Calculated values of the band gap and mean nearest-neighbour distance for 15 crystals that contain strontium are summarized below. The calculations used PBEsol as implemented in CP2K.

\begin{tabular}{lrr}
\hline
crystal & band gap (eV) & mean nearest-neighbour distance (Å) \\
\hline
SrAgSeF (P4/nmm) & 0.98 & 2.61 \\
SrMgBr4 (P4/mmm) & 1.78 & 3.02 \\
Sr2CuWO6 (I4/m) & 0.00 & 2.06 \\
BaSrMoO4 (I4mm) & 0.00 & 2.19 \\
SrHfCO (R3m) & 0.74 & 2.34 \\
Ba3SrTaNbO9 (P3m1) & 3.04 & 2.17 \\
Sr2TiPtO6 (I4/m) & 0.94 & 2.08 \\
Sr3SeO2 (P-3m1) & 1.41 & 2.70 \\
SrCaFePbO6 (F-43m) & 0.00 & 2.10 \\
SrSiO3 (cubic perovskite) & 2.50 & 1.99 \\
SrZn2As2 (P-3m1) & 0.20 & 2.66 \\
SrP (P-62m) & 0.39 & 2.69 \\
Sr2TiSnO6 (C2/m) & 2.81 & 2.08 \\
SrO (NiAs type) & 2.93 & 2.56 \\
SrNb2SnO6 (P4/mmm) & 0.00 & 2.19 \\
\hline
\end{tabular}

The data give no clear sign that the band gap depends on the mean nearest-neighbour distance.